Calculations with PET-OMat-S, run in UPET, supplied the lattice parameter c, volume per atom and formation energy of the 20 crystals of the NiAs type collected in the table below. One column stands apart: the mean atomic mass is read off the formula, not obtained from the calculations.

| crystal | c (Å) | volume per atom (Å³) | formation energy (eV/atom) | mean atomic mass (u) |
|---|---|---|---|---|
| AuBi | 5.688 | 26.267 | -0.04 | 202.97 |
| CdSe | 6.688 | 24.062 | -0.45 | 95.69 |
| PtBi | 5.596 | 23.605 | -0.26 | 202.03 |
| SiSn | 6.828 | 23.340 | 0.39 | 73.40 |
| ZrGe | 6.845 | 21.575 | -0.59 | 81.93 |
| PdSb | 5.715 | 21.066 | -0.42 | 114.09 |
| HfGe | 6.714 | 20.973 | -0.49 | 125.56 |
| HfSe | 7.518 | 19.329 | -1.07 | 128.73 |
| PdSe | 5.866 | 18.741 | -0.26 | 92.70 |
| AlAs | 6.125 | 18.712 | -0.20 | 50.95 |
| TaCu | 4.594 | 16.404 | 0.62 | 122.25 |
| NiSe | 5.195 | 15.393 | -0.23 | 68.83 |
| NiAs | 5.086 | 14.370 | -0.28 | 66.81 |
| CoGe | 5.088 | 13.756 | -0.17 | 65.78 |
| InN | 5.714 | 13.471 | 0.41 | 64.41 |
| FeGe | 6.793 | 13.399 | 0.00 | 64.24 |
| CoS | 5.183 | 12.541 | -0.30 | 45.50 |
| CoSi | 5.013 | 12.452 | -0.37 | 43.51 |
| FeS | 5.134 | 12.227 | -0.25 | 43.95 |
| MoC | 5.701 | 10.496 | -0.03 | 53.98 |

In most cases, the crystals with the higher mean atomic mass are also the ones with the larger volume per atom. The comparison between TaCu and SiSn breaks the pattern. The mean atomic mass is 122.25 u for TaCu and 73.40 u for SiSn, but the volume per atom of TaCu, 16.404 Å³, is smaller than the 23.340 Å³ found for SiSn. Of all the crystals listed, AuBi has the largest volume per atom, namely 26.267 Å³, and MoC the smallest, namely 10.496 Å³.